# Calculated density, transverse speed of sound, Poisson's ratio and longitudinal speed of sound of crystals that contain niobium

For 12 crystals that contain niobium, the density, transverse speed of sound, Poisson's ratio and longitudinal speed of sound were calculated with PET-MAD-S 1.6, using UPET, and are collected in the table.

```
crystal             density (g/cm³)  transverse speed of sound (km/s)  Poisson's ratio  longitudinal speed of sound (km/s)
TaNb6 (I4/mmm)                 9.61                             1.119           0.4471                                 3.6
TaNb (P4/nmm)                 12.49                             1.355           0.4093                                 3.5
TaNbP2 (P-6)                   7.68                             2.556           0.3370                                 5.2
TaNb3Bi2As2 (Cm)              10.61                             2.716           0.2549                                 4.7
Nb12Bi3Sb (Fm-3)              10.18                             2.783           0.2678                                 4.9
NbMo2 (P-3m1)                  9.58                             2.809           0.3002                                 5.3
NbMo2 (Fmmm)                   9.59                             2.834           0.2931                                 5.2
NbO2 (rutile)                  5.86                             2.859           0.4010                                 7.0
Nb12BiSb3 (Fm-3)               9.38                             2.964           0.2682                                 5.3
TaNbMoP3 (Amm2)                8.35                             3.688           0.2341                                 6.3
ZrHf3NbC3N2 (Imm2)            10.80                             3.853           0.2144                                 6.4
ZrNb3Si4 (Pm)                  6.35                             4.124           0.2455                                 7.1
```

Crystals with a higher longitudinal speed of sound mostly have a lower density. An exception is seen for ZrHf3NbC3N2 and TaNbP2: ZrHf3NbC3N2 has the higher longitudinal speed of sound of the two (6.4 km/s against 5.2 km/s), yet its density is higher (10.80 g/cm³ against 7.68 g/cm³).